I ran 11 crystals that contain tantalum through VASP at the mBEEF level. The table gives their density and mean nearest-neighbour distance. The mean atomic mass only depends on the formula. It isn't one of the calculated values.

```
crystal     structure  density (g/cm³)  mean nearest-neighbour distance (Å)  mean atomic mass (u)
HfTaO4        P-42_1m            9.752                               2.0291                  70.6
TiTaN          P4/nmm           10.804                               2.0898                  80.9
Ta4Cr3RuN4       I4mm           12.989                               2.1014                  86.4
Sr2TaFeO6      P4/mmm            6.605                               2.1078                  50.8
TaRuN          P4/nmm           13.958                               2.1212                  98.7
BaTa2PbO6      P4/mmm            9.888                               2.2018                  80.2
ZrHf2TaN4        P3m1           12.710                               2.2166                  85.6
Ta2Al3Ni         R-3m            9.676                               2.5605                  83.6
Ta4NiPt          I422           16.898                               2.5936                 162.9
TaPd           P4/nmm           14.903                               2.6730                 143.7
Ta3Nb2         I4/mmm           13.920                               2.8250                 145.7
```

The mean nearest-neighbour distance ranges from 2.0291 Å for HfTaO4 to 2.8250 Å for Ta3Nb2. If you sort by mean nearest-neighbour distance, the mean atomic mass mostly rises along with it. A larger mean nearest-neighbour distance tends to mean a higher mean atomic mass. It doesn't hold for every pair. BaTa2PbO6 has a mean nearest-neighbour distance of 2.2018 Å and Ta4Cr3RuN4 one of 2.1014 Å. Still, the mean atomic mass of BaTa2PbO6 (80.2 u) is lower than that of Ta4Cr3RuN4 (86.4 u).